# Comparing crystals of space group Pmm2 that contain oxygen by band gap, formation energy and volume per atom

None of the numbers below were measured. The band gap, formation energy and volume per atom of these 17 crystals of space group Pmm2 that contain oxygen were calculated with PBE in SIESTA 5.4.2. As a rule, PBE slightly overestimates volumes, so its densities are slightly too low.

```
crystal	band gap (eV)	formation energy (eV/atom)	volume per atom (Å³)
RbLaSeO	1.19	-2.088	32.3
RbYSeO	0.80	-2.101	30.5
MgCdSnO3	0.75	-1.541	18.0
Ba2In2O5	0.53	-2.082	17.6
Ba2NbSnO6	0.00	-2.595	15.1
BaZrHfPbO6	3.40	-3.073	14.9
KLaZr2O6	3.16	-3.372	14.5
BaZrNbPbO6	0.00	-2.791	14.4
Sr2ZrHfO6	3.44	-3.480	14.4
Sr2ZrSnO6	1.97	-2.854	14.3
KLaHf2O6	3.48	-3.431	14.1
AuSn2AsO6	0.00	-0.831	14.0
Ba3HfTi2O9	2.10	-3.293	13.9
LiAgGeO3	0.30	-1.312	13.7
TiRuBi2O6	0.00	-1.486	13.1
TiAlSb2O6	0.00	-1.988	12.8
Zr3HfO8	4.03	-3.485	11.5
```

Of all the crystals here, AuSn2AsO6 has the highest formation energy (-0.831 eV/atom) and Zr3HfO8 the lowest (-3.485 eV/atom). Here formation energy and band gap pull in opposite directions. Where the formation energy is higher, the band gap is usually smaller.

MgCdSnO3 and Ba2NbSnO6 go against this trend. MgCdSnO3 has the higher formation energy (-1.541 eV/atom against -2.595 eV/atom), yet its band gap is larger, at 0.75 eV against 0.00 eV. Ba2In2O5 and BaZrNbPbO6 break the pattern too: Ba2In2O5 has the higher formation energy (-2.082 eV/atom against -2.791 eV/atom), yet its band gap is larger than that of BaZrNbPbO6 (0.53 eV against 0.00 eV).